The table lists the Poisson's ratio, longitudinal speed of sound and basal-plane lattice thermal conductivity at 300 K of 6 crystals that contain scandium. All values were calculated with PET-MAD-S 1.6 in UPET 0.3.1.

```
crystal,structure,Poisson's ratio,longitudinal speed of sound (km/s),basal-plane lattice thermal conductivity at 300 K (W/(m K))
ScAlN2,P-4m2,0.32,8.771,101.35
ScGaN2,P3m1,0.32,7.161,52.83
ScAl2InN4,I-4,0.30,7.890,39.65
ScAl2InN4,R-3m,0.23,8.780,12.82
Sc4GaN5,R-3m,0.23,8.997,11.06
ScAlGaN3,P3m1,0.24,9.076,10.54
```

ScAlGaN3 has the highest longitudinal speed of sound, with 9.076 km/s. ScGaN2 has the lowest, with 7.161 km/s. Compare the basal-plane lattice thermal conductivity at 300 K with the longitudinal speed of sound. Where the basal-plane lattice thermal conductivity at 300 K is higher, the longitudinal speed of sound tends to be lower. Not every pair follows the trend. For ScAlN2, the basal-plane lattice thermal conductivity at 300 K is 101.35 W/(m K) and the longitudinal speed of sound is 8.771 km/s. For ScGaN2, they are 52.83 W/(m K) and 7.161 km/s. So ScAlN2 has the higher basal-plane lattice thermal conductivity at 300 K but the higher longitudinal speed of sound.